# Oxygen interstitials: density of states near the Fermi level and maximum shift of a host atom

Below are 13 oxygen interstitials. The density of states near the Fermi level and maximum shift of a host atom in the table come from PBEsol calculations run in VASP 6.6.1.

```
crystal  crystal structure                            defect  DOS within 0.4 eV of the Fermi level (states/eV per atom)  max. shift of a host atom (Å)
MnO              rock salt  O interstitial, cell of 33 atoms                                                       0.61                            0.5
CoNiSi4               R-3m  O interstitial, cell of 25 atoms                                                       0.18                            0.5
YB2                 P6/mmm  O interstitial, cell of 25 atoms                                                       0.29                            0.4
AlCo             CsCl type  O interstitial, cell of 33 atoms                                                       0.45                            0.4
Ti4CN3                Cmmm  O interstitial, cell of 33 atoms                                                       0.33                            0.3
TaB2                P6/mmm  O interstitial, cell of 25 atoms                                                       0.27                            0.3
HfN              NiAs type  O interstitial, cell of 37 atoms                                                       0.23                            0.3
WSiGe               P4/nmm  O interstitial, cell of 25 atoms                                                       0.33                            0.2
Cu                P6_3/mmc  O interstitial, cell of 37 atoms                                                       0.29                            0.2
HfW2           cubic Laves  O interstitial, cell of 25 atoms                                                       0.47                            0.2
Al                     hcp  O interstitial, cell of 37 atoms                                                       0.40                            0.2
ZrHfC2                R-3m  O interstitial, cell of 29 atoms                                                       0.16                            0.2
Hf2Ge               I4/mcm  O interstitial, cell of 25 atoms                                                       0.43                            0.1
```

There is no clear trend between the maximum shift of a host atom and the density of states near the Fermi level here. Of all entries, the O interstitial in MnO has the highest density of states near the Fermi level (0.61 states/eV per atom), while the density of states near the Fermi level of the O interstitial in ZrHfC2 is lowest (0.16 states/eV per atom).